Here we collect calculated values of the band gap and effective electron mass for 16 crystals with the rock-salt structure. Every value comes from GLLB-SC calculations run in GPAW 26.7.0. The geometries used here come from an earlier relaxation with PBEsol.

```
crystal  band gap (eV)  electron mass (mₑ)
LiF             15.003                 0.9
NaF             12.327                 0.7
KH               7.636                 0.6
SrO              6.945                 0.6
LiI              7.128                 0.5
BaO              4.430                 0.5
KCl              9.966                 0.5
LiCl            10.630                 0.5
BaS              4.426                 0.5
CaS              4.565                 0.4
BaSe             3.965                 0.4
CaSe             3.969                 0.4
LiH              6.314                 0.4
BaTe             3.131                 0.4
TlCl             4.062                 0.4
ZnO              2.260                 0.2
```

The band gap ranges from 2.260 eV for ZnO up to 15.003 eV for LiF. There is a tendency, rather than a strict rule, for a larger effective electron mass to accompany a larger band gap. The trend does not hold for SrO and LiCl. Although the effective electron mass of SrO is larger (0.6 mₑ against 0.5 mₑ), its band gap of 6.945 eV is smaller than the 10.630 eV of LiCl. If we separate out the 4 crystals that contain lithium, their mean band gap comes to 9.769 eV, compared with 5.640 eV for the rest. Consider BaO 4.430 eV, BaS 4.426 eV, BaSe 3.965 eV, BaTe 3.131 eV. Here a single element moves down its group, and with each step the band gap becomes smaller.